Calculated Debye temperature and elastic constant C44 of crystals that contain tellurium

Calculated values of Debye temperature and elastic constant C44 are given for 9 crystals that contain tellurium. All calculations were carried out in the unnamed plane-wave code at the PBEsol level.

```
crystal      structure  elastic Debye temperature (K)  C44 (GPa)
Tl2TeS4           I4/m                            143        3.7
Cd5HgTe6          P3m1                            153       11.4
CdTe               R3m                            159       11.8
Mg2ZnCd2Te5        R3m                            175       11.8
Zn2Cd2Te3Se       P3m1                            184       14.0
In2CuAsTe2       I-4m2                            210       30.2
ZnTe         rock salt                            214       17.8
ZnInAsTe           R3m                            228       20.6
Zn4CdTeSe4         R3m                            233       19.3
```

The lowest elastic constant C44 was calculated for Tl2TeS4, 3.7 GPa, whereas In2CuAsTe2 reaches the highest elastic constant C44 in the set, 30.2 GPa. When the crystals are compared in pairs, the one with the higher elastic constant C44 usually also has the higher Debye temperature. This does not hold for In2CuAsTe2 compared with Zn4CdTeSe4. With a higher elastic constant C44, 30.2 GPa versus 19.3 GPa, In2CuAsTe2 nonetheless has a lower Debye temperature, 210 K versus 233 K.